Calculated minimum direct gaps of crystals of space group P6_3/mmc that contain oxygen

This page gathers minimum direct gaps for 6 crystals of space group P6_3/mmc that contain oxygen. None of these numbers are measured. They come from PBEsol calculations run in SIESTA. The crystal structures had been relaxed with PBE before these calculations. Unlike the other columns, the mean atomic mass is taken from the formula and not from the calculations.

```
crystal,mean atomic mass (u),minimum direct gap (eV)
Sc2Zn2O5,33.4,2.5
LuGaO3,58.5,2.4
BaTiO3,46.6,1.7
ScZn4InO7,41.0,1.3
Zn4AlInO7,39.6,1.3
Zn4GaInO7,42.9,1.0
```

We do not see any clear link between minimum direct gap and mean atomic mass for these crystals. Sc2Zn2O5 comes out on top in minimum direct gap, at 2.5 eV, while Zn4GaInO7 sits at the bottom with 1.0 eV. The 3 crystals that contain indium have a mean minimum direct gap of 1.2 eV. For the others the mean is 2.2 eV.